Computed formation energy and mean nearest-neighbour distance for a set of crystals that contain tantalum

Calculations with PET-MAD-S 1.6 in UPET 0.3.1 give the formation energy and mean nearest-neighbour distance of the 13 crystals that contain tantalum listed below.

```
crystal      structure  formation energy (eV/atom)  mean nearest-neighbour distance (Å)
Ti2TaC3          P-3m1                      -0.985                               2.1853
TaB               Cmcm                      -0.889                               2.1435
ZrTaC2          P4/mmm                      -0.877                               2.2873
TiTa5C6           C2/m                      -0.808                               2.2074
Ta5NbC6           Pmmm                      -0.729                               2.2250
Ta3C2            P-3m1                      -0.692                               2.1887
Ta2C             Fd-3m                      -0.638                               2.1718
TaAs            I4_1md                      -0.630                               2.6141
TiTaSi4           Amm2                      -0.449                               2.4929
Ti3TaZn2Si2       Cmcm                      -0.407                               2.6546
HfTaSi2           Cmmm                      -0.310                               2.6024
HfTaSi            Amm2                      -0.308                               2.7481
Ta2V            I4/mmm                      -0.021                               2.7430
```

In general, the formation energy is higher where the mean nearest-neighbour distance is larger, though not in every case. The tendency does not hold for ZrTaC2 and Ta2C. The mean nearest-neighbour distance of ZrTaC2 is larger (2.2873 Å against 2.1718 Å), but its formation energy is lower (-0.877 eV/atom against -0.638 eV/atom).